## Calculated values of band gaps across crystals of space group R-3m that contain nitrogen

For 11 crystals of space group R-3m that contain nitrogen, the band gaps were calculated with PBE using ABINIT, and the results are collected in the table below. Structural relaxation was carried out separately, using PBEsol, before the properties were calculated. The mean atomic mass is derived from the formula alone and is included for reference.

| crystal | mean atomic mass (u) | band gap (eV) |
|---|---|---|
| Zr2Hf2C3N | 74 | 0.000 |
| Zr2Mo2C3N | 53 | 0.000 |
| CaSnN2 | 47 | 0.241 |
| HfGe5N8 | 47 | 0.936 |
| Zr2Ti2VN5 | 40 | 0.000 |
| SiGe5N8 | 36 | 2.240 |
| ScGaN2 | 36 | 1.458 |
| Sc2Al2InN5 | 33 | 1.449 |
| Sc3GaN4 | 33 | 0.527 |
| Al4InN5 | 29 | 2.942 |
| CaCN2 | 20 | 3.688 |

Sorting the table by band gap shows the mean atomic mass generally decreasing, with some exceptions. SiGe5N8 and Sc2Al2InN5 go against this tendency. SiGe5N8 has the larger band gap (2.240 eV against 1.449 eV), yet its mean atomic mass is higher (36 u against 33 u). The mean band gap is 0.000 eV among the 3 crystals that contain zirconium and 1.685 eV among the rest.